We calculated the maximum atomic spin moment, volume per atom and formation energy of 10 crystals that contain carbon with PBE, using VASP 6.6.1, and the results are listed below.

```
crystal      structure  max. spin moment of an atom (μB)  volume per atom (Å³)  formation energy (eV/atom)
NiB3C           P2_1/c                              0.00                  7.83                       0.178
Lu5V2C7           Cmmm                              0.00                 13.47                      -0.412
ZrCo4C4       P4_2/nmc                              0.00                  8.87                       0.171
LuCrB3C           Pbam                              0.00                  9.03                      -0.497
Ta7Ni6C8          P6/m                              0.00                 11.43                       0.060
Lu2Mn6Rh3C6     P6/mmm                              1.50                 11.74                      -0.012
Ta2FeC2         P4/mbm                              1.73                 10.88                      -0.131
Nb5CrRu10C4       P4/m                              2.50                 13.15                      -0.021
MnB12AsC          Ima2                              3.56                  8.33                      -0.013
Mn3Ir5C2          Amm2                              4.02                 12.96                       0.279
```

Among these crystals, Mn3Ir5C2 has the highest formation energy (0.279 eV/atom) and LuCrB3C the lowest (-0.497 eV/atom). Knowing the formation energy of one of these crystals tells you little about its volume per atom. Taking only the 3 crystals that contain lutetium, the mean formation energy comes to -0.307 eV/atom. The rest of the table gives 0.075 eV/atom.